The table below gives the density and static permittivity of 6 crystals that contain lutetium, calculated with PBE in VASP 6.6.1.

| crystal | structure | density (g/cm³) | static relative permittivity |
|---|---|---|---|
| LuBi2ClO4 | P4/mmm | 8.5 | 26.6 |
| LuYV2O8 | I-4m2 | 5.2 | 12.7 |
| LuInO3 | P3m1 | 8.8 | 28.2 |
| LuF3 | ReO3 type | 5.0 | 6.0 |
| Cs2LiLuCl6 | Fm-3m | 3.8 | 16.3 |
| LuAl2BiO6 | R3 | 8.2 | 30.8 |

- Crystals with a higher density tend, on the whole, to have a higher static permittivity as well.
- This does not hold for LuBi2ClO4 and LuAl2BiO6. The density of LuBi2ClO4 is higher, at 8.5 g/cm³ against 8.2 g/cm³, but its static permittivity is lower, at 26.6 against 30.8.
- In the table, LuInO3 has the highest density and Cs2LiLuCl6 the lowest density, with values of 8.8 g/cm³ and 3.8 g/cm³ respectively.

It should be kept in mind that PBE usually yields slightly larger volumes than measured, and hence slightly low densities.